Crystals that contain silver: elastic constant C44, elastic constant C12, minimum optical phonon frequency and elastic constant C11

We ran EAM calculations in LAMMPS for 14 crystals that contain silver. The table shows the resulting elastic constant C44, elastic constant C12, minimum optical phonon frequency and elastic constant C11.

```
crystal	C44 (GPa)	C12 (GPa)	min. optical phonon at Γ (cm⁻¹)	C11 (GPa)
Cu5Ag (P4/mmm)	56.02	69	67.3	139.9
TiAl2Ag (R3m)	20.21	71	62.6	128.2
CuAg (P4/mmm)	57.51	71	138.0	272.9
Ag5Au4 (I4/mmm)	49.97	78	70.9	173.0
MgAg3 (Cu3Au type)	36.44	78	103.1	96.7
Al3NiAg (R3m)	30.85	81	65.2	158.8
Al3Ag (Cu3Au type)	33.16	82	133.4	123.9
Al9CuAg2 (P4/mmm)	37.30	86	69.7	134.5
AlCu3Ag (R3m)	25.80	86	49.9	157.0
AlCu7Ag8 (P3m1)	28.01	101	15.5	161.0
FeCoAgPb (F-43m)	29.85	118	124.8	113.5
AgAu4 (R-3m)	25.16	132	29.2	203.6
Co3Ag (I4/mmm)	72.37	150	140.4	188.4
TiTaAg2 (P-6m2)	16.28	155	32.1	145.7
```

The highest minimum optical phonon frequency is found for Co3Ag (140.4 cm⁻¹), the lowest minimum optical phonon frequency for AlCu7Ag8 (15.5 cm⁻¹). A higher minimum optical phonon frequency tends to go with a higher elastic constant C44. Not all crystals follow this. Al3Ag has a higher minimum optical phonon frequency than Cu5Ag, 133.4 cm⁻¹ against 67.3 cm⁻¹. Its elastic constant C44, 33.16 GPa, is still lower than the 56.02 GPa of Cu5Ag.